**Fermi velocity, formation energy, density of states near the Fermi level and mean nearest-neighbour distance for a set of crystals of three elements**

Calculations with PBE in GPAW give the Fermi velocity, formation energy, density of states near the Fermi level and mean nearest-neighbour distance for each of the 8 crystals of three elements in the table.

```
crystal	structure	mean Fermi velocity (×10⁵ m/s)	formation energy (eV/atom)	DOS within 0.2 eV of the Fermi level (states/eV per atom)	mean nearest-neighbour distance (Å)
Ni2RuSi	Heusler	1.732	-0.0477	1.18	2.493
AlCoAg	R3m	3.317	0.0444	0.67	2.545
TaVGe2	R-3m	2.264	0.0969	1.05	2.554
HfTaSi2	Cmmm	5.238	-0.3258	0.49	2.641
InIrP	half-Heusler	5.570	0.0174	0.53	2.643
HfTiGe2	Cmmm	3.686	-0.4507	0.51	2.665
InCuPd	P3m1	8.060	-0.2080	0.37	2.668
TaAlRu2	P4/mmm	4.423	-0.6462	0.24	2.672
```

Crystals with a higher density of states near the Fermi level tend to have a smaller mean nearest-neighbour distance, though not without exception. Compare TaVGe2 with AlCoAg: the density of states near the Fermi level is higher for TaVGe2 (1.05 states/eV per atom) than for AlCoAg (0.67 states/eV per atom), while the mean nearest-neighbour distance of TaVGe2 (2.554 Å) is larger than that of AlCoAg (2.545 Å). This is an exception to the tendency.